**Calculated substitution energy and maximum gap near the Fermi level for tin-doped crystals**

This section reports calculated substitution energy and maximum gap near the Fermi level for 9 tin-doped crystals. All values come from PBEsol calculations carried out in the unnamed code.

| crystal | crystal structure | defect | substitution energy (eV) | max. gap near the Fermi level (eV) |
|---|---|---|---|---|
| SrSiO3 | cubic perovskite | Sn-doped, cell of 40 atoms | 3.5 | 2.538 |
| In2Bi2Sb2Te9 | – | Sn-doped, sheet, cell of 30 atoms | 0.1 | 0.208 |
| SiS2 | I-42d | Sn-doped, cell of 48 atoms | 1.0 | 2.624 |
| PtN2 | Pa-3 | Sn-doped, cell of 24 atoms | 0.5 | 1.294 |
| Y3InN4 | I4/mmm | Sn-doped, cell of 32 atoms | 0.4 | 0.339 |
| Al3Sb2P | Imm2 | Sn-doped, cell of 30 atoms | 1.0 | 0.430 |
| MgTa2O6 | P4_2/mnm | Sn-doped, cell of 36 atoms | 6.3 | 3.144 |
| ScTaPb2O6 | Pmm2 | Sn-doped, cell of 40 atoms | 0.1 | 2.276 |
| InS | – | Sn-doped, sheet, cell of 36 atoms | 1.2 | 1.462 |

The substitution energy and the maximum gap near the Fermi level broadly rise together: entries whose substitution energy is higher mostly have a maximum gap near the Fermi level that is larger too. One departure from the trend involves Sn-doped Al3Sb2P and Sn-doped ScTaPb2O6. The substitution energy is 1.0 eV for Sn-doped Al3Sb2P and 0.1 eV for Sn-doped ScTaPb2O6, whereas the maximum gap near the Fermi level is 0.430 eV and 2.276 eV respectively, so the maximum gap near the Fermi level of Sn-doped Al3Sb2P is smaller despite its higher substitution energy. If the table is divided according to whether the crystals contain oxygen, the 3 that do have a mean substitution energy of 3.3 eV and the rest 0.7 eV.